## Point defects in crystals that contain aluminium and their outward shift of the neighbours and defect formation energy

What follows is a table of 7 point defects in crystals that contain aluminium with their outward shift of the neighbours and defect formation energy. None of the values is measured. All were calculated at the MACE-MPA-0 level using MACE 0.3.16.

```
crystal    crystal structure                                                      defect  mean outward shift of neighbours (Å)  defect formation energy (eV)
Ti2AlCu                 Pmmm                         Cu-on-Al antisite, cell of 32 atoms                                -0.017                         0.695
AlIn6As6P                 Cm                  In vacancy (site 5 of 6), cell of 27 atoms                                -0.321                         2.312
Al4AsP3                P-43m                          Al-on-P antisite, cell of 32 atoms                                 0.148                         3.024
Al2GaBAs4                 Pm                                Ga vacancy, cell of 31 atoms                                -0.213                         2.026
AlIn2N3               Cmc2_1                  In vacancy (site 2 of 2), cell of 23 atoms                                 0.158                         5.519
TaAlCu                  Amm2  Al vacancy (next to 2 Al, 4 Cu and 6 Ta), cell of 35 atoms                                -0.049                         2.619
AlGaO3                   R-3                                Al vacancy, cell of 39 atoms                                 0.182                        12.041
```

If we compare the outward shift of the neighbours with the defect formation energy, we find that the two rise together for the most part. The tendency does not always hold. For the Cu-on-Al antisite in Ti2AlCu the outward shift of the neighbours is -0.017 Å, for the In vacancy in AlIn6As6P it is -0.321 Å. The defect formation energy of the Cu-on-Al antisite in Ti2AlCu is 0.695 eV, which is lower than the 2.312 eV of the In vacancy in AlIn6As6P. The outward shift of the neighbours spans from -0.321 Å for the In vacancy in AlIn6As6P up to 0.182 Å for the Al vacancy in AlGaO3.